Gathered in the table are 13 crystals of space group Imm2, together with their band gaps as calculated with GPAW using RPBE. The geometries entering these calculations stem from an earlier relaxation with PBEsol. The column of mean atomic masses derives from the formulas and not from the calculations.

```
crystal     mean atomic mass (u)  band gap (eV)
AlB2P2N                     20.8          0.000
Ga2B3P5                     32.7          0.458
ZnFe2Co3O8                  34.4          0.000
AlGa2P2N                    40.4          0.514
YAlInN3                     45.5          1.450
Zn3CdSn2O8                  48.1          0.793
AlIn2P2N                    55.4          0.163
AlIn2P3                     58.3          1.504
Ga2In3P5                    63.9          1.086
Si3GeSn2                    65.7          0.283
Zn4CdSe4S                   72.2          1.452
AlGaInSb3                   96.1          0.353
InAgBi                     143.9          0.000
```

Knowing the band gap of a crystal in this set says little about its mean atomic mass, since the two vary without any evident pattern.